## Computed band gap and maximum zone-centre phonon frequency without LO shift of selected crystals that contain oxygen

The band gap and maximum zone-centre phonon frequency without LO shift in this table were calculated for 11 crystals that contain oxygen with PBEsol. The calculations were run in Quantum ESPRESSO.

```json
[
  {"crystal": "BiSbO4", "structure": "Cmmm", "band gap (eV)": 0.846, "max. phonon at Γ, no LO shift (cm⁻¹)": 677.57},
  {"crystal": "CuO", "structure": "zinc blende", "band gap (eV)": 0.000, "max. phonon at Γ, no LO shift (cm⁻¹)": 329.04},
  {"crystal": "YHO2", "structure": "Pnma", "band gap (eV)": 4.900, "max. phonon at Γ, no LO shift (cm⁻¹)": 2971.96},
  {"crystal": "BaTiB2O6", "structure": "R-3", "band gap (eV)": 2.601, "max. phonon at Γ, no LO shift (cm⁻¹)": 1215.54},
  {"crystal": "SiGeN2O", "structure": "P2_1", "band gap (eV)": 3.806, "max. phonon at Γ, no LO shift (cm⁻¹)": 985.08},
  {"crystal": "Cs2HgO2", "structure": "I4/mmm", "band gap (eV)": 2.230, "max. phonon at Γ, no LO shift (cm⁻¹)": 610.48},
  {"crystal": "Nb2PbO6", "structure": "P-31m", "band gap (eV)": 2.040, "max. phonon at Γ, no LO shift (cm⁻¹)": 726.39},
  {"crystal": "Al3Cu2AgO6", "structure": "C2/m", "band gap (eV)": 1.690, "max. phonon at Γ, no LO shift (cm⁻¹)": 736.32},
  {"crystal": "AlGa2InO6", "structure": "P-3m1", "band gap (eV)": 2.191, "max. phonon at Γ, no LO shift (cm⁻¹)": 676.97},
  {"crystal": "K2O", "structure": "rutile", "band gap (eV)": 0.715, "max. phonon at Γ, no LO shift (cm⁻¹)": 273.90},
  {"crystal": "CsHgAs3O6", "structure": "R3", "band gap (eV)": 1.470, "max. phonon at Γ, no LO shift (cm⁻¹)": 799.27}
]
```

At 2971.96 cm⁻¹, the maximum zone-centre phonon frequency without LO shift of YHO2 is the highest listed here. The lowest value, 273.90 cm⁻¹, is that of K2O. In general, the maximum zone-centre phonon frequency without LO shift tends to be higher where the band gap is larger, though not in every case. For Cs2HgO2 (band gap 2.230 eV, maximum zone-centre phonon frequency without LO shift 610.48 cm⁻¹) and CsHgAs3O6 (band gap 1.470 eV, maximum zone-centre phonon frequency without LO shift 799.27 cm⁻¹), the tendency fails: the larger band gap belongs to Cs2HgO2, yet its maximum zone-centre phonon frequency without LO shift is lower. AlGa2InO6 and Al3Cu2AgO6 form a further exception. The band gap of AlGa2InO6 is larger (2.191 eV versus 1.690 eV), while its maximum zone-centre phonon frequency without LO shift (676.97 cm⁻¹) is lower than that of Al3Cu2AgO6 (736.32 cm⁻¹).